**Table of density and elastic constant C13, crystals that contain tantalum**

Here are density and elastic constant C13 of 8 crystals that contain tantalum. Every number comes from a MACE-MPA-0 calculation in MACE 0.3.16.

| crystal | structure | density (g/cm³) | C13 (GPa) |
|---|---|---|---|
| TaMoC2 | P-6m2 | 11.4 | 260.6 |
| TaB2 | I4_1/amd | 12.3 | 179.1 |
| LuTaSi2O8 | I-4m2 | 6.7 | 129.0 |
| TiTaNb2 | P4mm | 9.6 | 123.6 |
| TiTa2SiC2 | I4mm | 9.4 | 105.2 |
| ZrTa | R-3m | 11.1 | 102.7 |
| ScTaPd2Sn2 | R3m | 9.0 | 92.4 |
| LaScTaNbO8 | I-4 | 6.3 | 83.2 |

The density of TaB2 is the highest in the set (12.3 g/cm³), and that of LaScTaNbO8 is the lowest (6.3 g/cm³). Elastic constant C13 tends to follow density: the entries with a higher density mostly show a higher elastic constant C13. The tendency breaks for ZrTa and LuTaSi2O8. Although the density of ZrTa (11.1 g/cm³) is higher than that of LuTaSi2O8 (6.7 g/cm³), the elastic constant C13 of ZrTa (102.7 GPa) is lower than that of LuTaSi2O8 (129.0 GPa). Not all of these crystals are necessarily makeable. The calculations don't address that, and some exist only on paper.